Calculated change in volume per atom, distance to the site's neighbours and density of states near the Fermi level of point defects in crystals that contain nitrogen

This table gives change in volume per atom, distance to the site's neighbours and density of states near the Fermi level for 14 point defects in crystals that contain nitrogen. Calculations done in VASP 6.6.1 at the r2SCAN level.

| crystal | crystal structure | defect | change in volume (%) | mean distance to neighbours (Å) | DOS within 0.4 eV of the Fermi level (states/eV per atom) |
|---|---|---|---|---|---|
| TaW5N6 | P3m1 | 5.56% O | −0.110 | 2.1729 | 0.63 |
| WN | WC type | Ru-doped, cell of 36 atoms | 0.464 | 2.3556 | 0.44 |
| Ti2NbN3 | I4/mmm | W-doped, cell of 30 atoms | −0.527 | 2.1505 | 0.43 |
| Hf3NbN4 | Pm-3m | 25% Se | 44.008 | 2.9669 | 0.43 |
| Ti2VN3 | I4/mmm | Fe-doped, cell of 30 atoms | 1.499 | 2.1355 | 0.40 |
| Zr3TiN4 | P4/mmm | P-doped, cell of 32 atoms | 3.526 | 2.4092 | 0.39 |
| Ti7C3N4 | R3m | 25% S | 7.793 | 2.5161 | 0.36 |
| HfTiN2 | P4/nmm | 12.5% C | 0.893 | 2.2304 | 0.35 |
| TaNb4N5 | Cm | 20% O | 0.526 | 2.2535 | 0.31 |
| HfTiCN | P4mm | 25% Zr | 0.713 | 2.2559 | 0.25 |
| ZrHfN2 | P-6m2 | Sc-doped, cell of 36 atoms | −0.281 | 2.2941 | 0.24 |
| Hf4CN3 | I4/mmm | 16.7% B | 2.470 | 2.2934 | 0.21 |
| TaNbVN3 | R3 | Bi-doped, cell of 24 atoms | 3.822 | 2.3942 | 0.16 |
| Ga3PN2 | P3m1 | Si-doped, cell of 36 atoms | 0.069 | 1.7643 | 0.10 |

Where the change in volume per atom is larger, the distance to the site's neighbours is mostly larger as well. One case that does not fit: Fe-doped Ti2VN3 against Sc-doped ZrHfN2. The change in volume per atom of Fe-doped Ti2VN3 is larger (1.499 % against −0.281 %). Its distance to the site's neighbours is smaller (2.1355 Å against 2.2941 Å).